Computed density and maximum zone-centre phonon frequency without LO shift for a set of crystals of space group R32

For 10 crystals of space group R32 we collect here the density and maximum zone-centre phonon frequency without LO shift, obtained from calculations with PET-OMat-S in UPET.

```json
[
  {"crystal": "LiTiC2O6", "density (g/cm³)": 2.8, "max. phonon at Γ, no LO shift (cm⁻¹)": 1374.5},
  {"crystal": "LiNb2AgO6", "density (g/cm³)": 5.5, "max. phonon at Γ, no LO shift (cm⁻¹)": 834.1},
  {"crystal": "LaAl2FeO6", "density (g/cm³)": 5.5, "max. phonon at Γ, no LO shift (cm⁻¹)": 737.1},
  {"crystal": "SrTiIn2O6", "density (g/cm³)": 5.5, "max. phonon at Γ, no LO shift (cm⁻¹)": 668.9},
  {"crystal": "AlFeO3", "density (g/cm³)": 4.5, "max. phonon at Γ, no LO shift (cm⁻¹)": 666.5},
  {"crystal": "TaNb5C6", "density (g/cm³)": 7.4, "max. phonon at Γ, no LO shift (cm⁻¹)": 640.8},
  {"crystal": "Sc5InN6", "density (g/cm³)": 4.2, "max. phonon at Γ, no LO shift (cm⁻¹)": 615.7},
  {"crystal": "Ti2TaN3", "density (g/cm³)": 8.7, "max. phonon at Γ, no LO shift (cm⁻¹)": 591.9},
  {"crystal": "LaRu2BiO6", "density (g/cm³)": 8.6, "max. phonon at Γ, no LO shift (cm⁻¹)": 544.8},
  {"crystal": "Ru5Mo3", "density (g/cm³)": 11.2, "max. phonon at Γ, no LO shift (cm⁻¹)": 261.1}
]
```

As a rule, crystals with a higher density tend to have a lower maximum zone-centre phonon frequency without LO shift, though the tendency is not strict. Compare LiNb2AgO6 with Sc5InN6. Although LiNb2AgO6 has the higher density (5.5 g/cm³ versus 4.2 g/cm³), its maximum zone-centre phonon frequency without LO shift of 834.1 cm⁻¹ is higher than that of Sc5InN6, which is 615.7 cm⁻¹. The 6 crystals that contain oxygen have a mean density of 5.4 g/cm³, the others one of 7.9 g/cm³. The density is highest for Ru5Mo3 (11.2 g/cm³) and lowest for LiTiC2O6 (2.8 g/cm³).